## Band gaps of crystals that contain lead: calculated values

In the table that follows, 9 crystals that contain lead are listed together with their band gaps. These values were not measured but calculated, with PBE in GPAW 26.7.0. All structures used here had first been relaxed with LDA. The mean atomic mass was derived from the formula of each crystal rather than from the calculations.

| crystal | mean atomic mass (u) | band gap (eV) |
|---|---|---|
| CsPbBr3 (Amm2) | 115.96 | 1.53 |
| CsPbBr3 (cubic perovskite) | 115.96 | 1.27 |
| CdPbSe2 (P3m1) | 119.39 | 0.86 |
| PbTe (rock salt) | 167.40 | 0.71 |
| SrCaPb2O6 (Imm2) | 63.81 | 0.69 |
| TaPb2BiO6 (Fm-3m) | 90.03 | 0.34 |
| SiGeSnPb (Pmm2) | 106.66 | 0.00 |
| AlPtPb (Imma) | 143.09 | 0.00 |
| AgPtPb (Imma) | 170.05 | 0.00 |

The crystals PbTe and AgPtPb had nearly the same mean atomic mass, 167.40 u and 170.05 u, but clearly different values of the band gap: 0.71 eV and 0.00 eV. The mean atomic mass and the band gap did not show any clear connection here.